# Table of Debye temperature, bulk modulus and formation energy for crystals of two elements

This table covers Debye temperature, bulk modulus and formation energy for 8 crystals of two elements. The numbers come from calculations. They were run in MACE with MACE-MPA-0.

```
crystal	elastic Debye temperature (K)	bulk modulus (GPa)	formation energy (eV/atom)
Ni3Tc (Cu3Au type)	397.5	197.2	0.159
CoRu7 (P-6m2)	561.0	321.6	0.045
Sr3Ca5 (I4/mmm)	163.6	15.4	0.017
Fe3Ni2 (Immm)	417.4	156.5	0.011
CoPt (C2/m)	328.4	236.0	-0.065
V7Co (I4/mmm)	408.6	205.0	-0.067
Mg3Sn (P6_3/mmc)	232.0	42.2	-0.114
PbTe (rock salt)	162.6	38.5	-0.432
```

The top value of the Debye temperature belongs to CoRu7: 561.0 K. The bottom value belongs to PbTe: 162.6 K. Compare the Debye temperature with the bulk modulus. Crystals with a higher Debye temperature mostly have a higher bulk modulus too. This is a tendency, not a rule.

Fe3Ni2 and CoPt break this trend. Fe3Ni2 has the higher Debye temperature of the two, 417.4 K against 328.4 K. Yet its bulk modulus is lower: 156.5 GPa against 236.0 GPa. Averages help here. The 3 crystals that contain cobalt reach a mean Debye temperature of 432.7 K. The rest give a mean of 274.6 K.